Density and volume per atom in crystals that contain aluminium

The table lists the calculated density and volume per atom of 13 crystals that contain aluminium, obtained with LDA in SIESTA 5.4.2. The mean atomic mass follows directly from the composition and is not a result of the calculations. With LDA, volumes usually come out slightly too small and densities correspondingly slightly too high.

```
crystal     structure  mean atomic mass (u)  density (g/cm³)  volume per atom (Å³)
TaAlIr2        P4/mmm                   148           17.354                  14.2
AlCuPt2         I-4m2                   120           14.689                  13.6
Ti3Al2W3C4      P-3m1                    66            9.263                  11.9
AlCu2Ag         P-3m1                    65            8.224                  13.2
AlGa5N6          P3m1                    38            5.773                  11.0
GaAlAs2          P3m1                    62            4.532                  22.6
Al3InSbAs3         Cm                    68            4.451                  25.3
AlBAs2            R3m                    47            4.332                  18.0
AlBAsN            R3m                    32            4.320                  12.2
TiNbAl6          Cmmm                    38            4.128                  15.2
LiAl2Cu       Heusler                    31            3.964                  13.0
AlB2N3           Imm2                    15            3.532                   7.1
AlN               R3m                    20            3.328                  10.2
```

Of the crystals listed, TaAlIr2 has the highest density (17.354 g/cm³) and AlN the lowest density (3.328 g/cm³). A higher mean atomic mass tends to go with a higher density. Although the mean atomic mass of Al3InSbAs3 is higher than that of AlCu2Ag (68 u against 65 u), its density is lower (4.451 g/cm³ against 8.224 g/cm³). Al3InSbAs3 is less dense than AlCu2Ag despite its heavier atoms, because they take up more room, with a volume per atom of 25.3 Å³ against 13.2 Å³.